The table lists the volume per atom and minimum direct gap of 9 crystals of space group P4mm. All values were calculated with RPBE in SIESTA 5.4.2.

```
crystal,volume per atom (Å³),minimum direct gap (eV)
Mg2ZnCdO4,11.37,1.844
BaSrTi2O6,13.32,2.444
BaTiO3,13.95,2.395
Ba2HfTiO6,14.51,2.414
Ba2TiSnO6,14.59,2.276
ZrTiPb2O6,15.02,2.830
ZrSnPb2O6,15.06,2.293
ZrHfPb2O6,15.13,2.425
Mg2ZnCdSe4,22.33,0.706
```

There is no clear trend between the minimum direct gap and the volume per atom among these crystals. In this table, the minimum direct gap of ZrTiPb2O6 is the largest, at 2.830 eV. That of Mg2ZnCdSe4 is the smallest, at 0.706 eV. Among these crystals, 5 contain titanium. Their mean minimum direct gap is 2.472 eV. For the rest it is 1.817 eV.

These calculations do not show whether all of these crystals can be made. Some exist only on paper.